Here we look at 9 crystals of space group P3m1. For each one the table gives formation energy, mean nearest-neighbour distance and density, calculated with WC using GPAW 26.7.0.

```
crystal	formation energy (eV/atom)	mean nearest-neighbour distance (Å)	density (g/cm³)
In2SbAs	-0.111	2.6848	5.7
AlGa2Sb2As	-0.174	2.5565	5.0
GaIn2As3	-0.217	2.5452	5.5
CdHg3S4	-0.309	2.5440	6.9
ZrCo6Si4Ge2	-0.578	2.3702	7.4
AlBP2	-0.218	2.0815	2.6
WSiC2	0.289	1.9318	8.5
MgGeN2	-0.443	1.8836	4.3
GaBSbN	0.066	1.8549	6.0
```

Put the density column next to the formation energy column and no pattern appears. In this set there is no clear link between them. For the formation energy, the two ends of the range are WSiC2 and ZrCo6Si4Ge2. WSiC2 sits at the top with 0.289 eV/atom, and ZrCo6Si4Ge2 sits at the bottom with −0.578 eV/atom.